Crystals that contain oxygen, calculated minimum direct gaps

Below are calculated values of the minimum direct gaps for 16 crystals that contain oxygen. The method throughout was PBE+D3, run in Quantum ESPRESSO. Before these calculations, all structures were relaxed with PBEsol. No calculation was needed for the mean atomic mass, which is fixed by the formula. Whether every crystal here can actually be made is not something these calculations tell us. Some are known only on paper.

```
crystal    structure  mean atomic mass (u)  minimum direct gap (eV)
BaTeO3        P2_1/m                  62.6                    2.550
GaInO3           R32                  46.5                    1.874
CsLi2CuO2     I4/mmm                  40.4                    2.503
BaCO3            R3m                  39.5                    4.777
Ga2O3           R-3c                  37.5                    3.026
Li5BiO         F-43m                  37.1                    0.164
SnSiO4          Cmmm                  35.1                    2.167
Si2GeSnO8         Pm                  31.3                    2.365
Si2SnO6         C222                  30.1                    3.367
NaLi2CuO2       I4mm                  22.1                    2.834
Li5SbO5         C2/m                  21.5                    3.464
Al2O3           C2/m                  20.4                    4.948
Mg2SiO4       spinel                  20.1                    5.078
Mg2SiO4         Pbam                  20.1                    4.711
SiO2          P3_221                  20.0                    6.028
CO2         P4_12_12                  14.7                    6.812
```

Taken across the table, the crystals with the higher mean atomic mass mostly show the smaller minimum direct gap. Compare BaTeO3 and Li5BiO. Although BaTeO3 has the higher mean atomic mass (62.6 u, with 37.1 u for Li5BiO), its minimum direct gap is larger, at 2.550 eV against 0.164 eV. BaCO3 and NaLi2CuO2 are a further exception: BaCO3 has the higher mean atomic mass (39.5 u against 22.1 u), yet its minimum direct gap is larger, at 4.777 eV against 2.834 eV. Taking only the 4 crystals that contain lithium gives a mean minimum direct gap of 2.241 eV. The rest of the table gives 3.975 eV.